This file holds mean nearest-neighbour distance and surface energy for 11 films that contain palladium. The values come from MACE-MPA-0 calculations run in MACE 0.3.16.

```
crystal         crystal structure    film  mean nearest-neighbour distance (Å)  surface energy (J/m²)
Pd2BiSb(11-20)              P-6m2  10.5 Å                                 2.73                   0.67
Pd3Ir2(001)                  Immm  13.6 Å                                 2.71                   1.75
PdSn(100)                    Pnma  12.3 Å                                 2.71                   1.07
Ni2Pd(101)                 I4/mmm  10.3 Å                                 2.47                   2.03
FePd3(110)                   Pmmm   6.7 Å                                 2.69                   1.39
Co3Pd2(110)                I4/mmm   5.5 Å                                 2.48                   1.84
CoPdSi2(100)                 P2_1  13.8 Å                                 2.37                   1.10
PdIr(110)                  P4/mmm   3.9 Å                                 2.56                   1.90
Ag3Pd(11-20)                P-6m2   7.0 Å                                 2.80                   0.99
FePd(11-20)                  R-3m   6.7 Å                                 2.59                   1.66
KLaPdO3(100)                 C2/m  19.6 Å                                 2.24                   0.54
```

In this table, the surface energy says little about the mean nearest-neighbour distance. Ni2Pd(101) has the highest surface energy in the table, 2.03 J/m². KLaPdO3(100) has the lowest surface energy, 0.54 J/m².